What you see in the table are the effective hole mass and band gap of 8 crystals of four elements, calculated with PBEsol+U using SIESTA. These calculations use structures that were relaxed with a different method, PBEsol. Unlike the other columns, the mean atomic mass is fixed by the formula alone.

| crystal | hole mass (mₑ) | band gap (eV) | mean atomic mass (u) |
|---|---|---|---|
| LuYAl2O6 (I-42m) | 1.022 | 3.73 | 41 |
| Mg2SeSO8 (Amm2) | 2.181 | 3.39 | 24 |
| LiMnPO4 (Pnma) | 2.304 | 3.32 | 22 |
| HfTiPb2O6 (R3m) | 0.633 | 2.81 | 74 |
| HfTiPb2O6 (P4/mmm) | 0.429 | 2.15 | 74 |
| Cd2SeSO8 (Amm2) | 1.579 | 2.11 | 39 |
| NaLiCu2O2 (Immm) | 3.889 | 1.75 | 32 |
| NaLi3Cu4O4 (Imm2) | 2.856 | 1.69 | 30 |

If you scan the effective hole mass column, the top value belongs to NaLiCu2O2 with 3.889 mₑ and the bottom value to HfTiPb2O6 (P4/mmm) with 0.429 mₑ. In general, a larger effective hole mass comes with a lower mean atomic mass in this table, with some exceptions. One pair that breaks the pattern is NaLiCu2O2 and Mg2SeSO8. The effective hole mass of NaLiCu2O2 is 3.889 mₑ and that of Mg2SeSO8 is 2.181 mₑ, yet the mean atomic mass of NaLiCu2O2, 32 u, is higher than the 24 u of Mg2SeSO8. Group the crystals into those that contain lithium, 3 of them, and the others. The mean effective hole mass is 3.016 mₑ for the first group and 1.169 mₑ for the second.